For 17 selenium-doped crystals we calculated the distance to the site's neighbours and change in volume per atom with PET-MAD-S 1.6, using UPET. The results are collected in the table below.

| crystal | crystal structure | defect | mean distance to neighbours (Å) | change in volume (%) |
|---|---|---|---|---|
| BaZn2P2 | I4/mmm | Se-doped, cell of 25 atoms | 2.6526 | 0.777 |
| MgCuAs | P4/nmm | Se-doped, cell of 24 atoms | 2.8146 | 1.141 |
| GaSb | zinc blende | Se-doped, cell of 32 atoms | 2.6385 | -0.437 |
| NbN | NiAs type | Se-doped, cell of 36 atoms | 2.4357 | 3.731 |
| Ga4Sb3As | I-42m | Se-doped, cell of 32 atoms | 2.6192 | 0.978 |
| CoPtO2 | R-3m | Se-doped, cell of 28 atoms | 2.0286 | 3.835 |
| ZrTe | WC type | Se-doped, cell of 36 atoms | 2.8408 | -0.917 |
| AlInSbN | R3m | Se-doped, cell of 28 atoms | 2.5654 | -1.147 |
| B5As2P3 | Imm2 | Se-doped, cell of 30 atoms | 2.1079 | 1.398 |
| Cs2WCl6 | Fm-3m | Se-doped, cell of 36 atoms | 2.2710 | 0.762 |
| Hf5Te4 | I4/m | Se-doped, cell of 27 atoms | 2.7954 | -1.034 |
| SnS | Pnma | Se-doped, cell of 32 atoms | 2.7617 | 0.716 |
| In2IBr | Amm2 | Se-doped, cell of 24 atoms | 2.7748 | -2.446 |
| B13C2 | R-3m | Se-doped, cell of 30 atoms | 1.8651 | 3.260 |
| Zr6FeTe2 | P-62m | Se-doped, cell of 27 atoms | 2.9280 | -1.445 |
| NbB | Cmcm | Se-doped, cell of 28 atoms | 2.2371 | 2.906 |
| Cu3AsS4 | Pmn2_1 | Se-doped, cell of 32 atoms | 2.3989 | 1.062 |

In most rows, a larger distance to the site's neighbours is paired with a smaller change in volume per atom. Treat this as a tendency, not a rule. Se-doped MgCuAs and Se-doped AlInSbN go against this tendency. The distance to the site's neighbours of Se-doped MgCuAs (2.8146 Å) is larger than that of Se-doped AlInSbN (2.5654 Å), yet its change in volume per atom (1.141 %) is larger than the change in volume per atom of Se-doped AlInSbN (-1.147 %). The distance to the site's neighbours spans a range from 1.8651 Å for Se-doped B13C2 up to 2.9280 Å for Se-doped Zr6FeTe2.